Calculations with PBE+D3 in GPAW give the densities of states near the Fermi level of the 6 crystals that contain magnesium listed in the table below. The crystal structures had been relaxed beforehand with another method, PBEsol. One column stands apart: the mean atomic mass is fixed by the formula and is not a result of the calculations.

| crystal | DOS within 0.2 eV of the Fermi level (states/eV per atom) | mean atomic mass (u) |
|---|---|---|
| Mg2ZnHgS4 (P4mm) | 0.078 | 55.4 |
| Mg2ZnHgSe4 (P4mm) | 0.108 | 78.8 |
| MgAu (CsCl type) | 0.254 | 110.6 |
| Mg2CdBi2 (P-3m1) | 0.288 | 115.8 |
| MgIn2Sb (Cm) | 0.319 | 93.9 |
| MgPb (C2/m) | 0.429 | 115.8 |

On the whole, the density of states near the Fermi level is higher where the mean atomic mass is higher. This is a tendency, not a strict law. Compare MgAu with MgIn2Sb. The mean atomic mass is 110.6 u for MgAu and 93.9 u for MgIn2Sb, so that of MgAu is higher. Even so, the density of states near the Fermi level of MgAu, 0.254 states/eV per atom, is lower than that of MgIn2Sb, 0.319 states/eV per atom. Of all the crystals in the table, MgPb has the highest density of states near the Fermi level, 0.429 states/eV per atom, and Mg2ZnHgS4 the lowest, 0.078 states/eV per atom.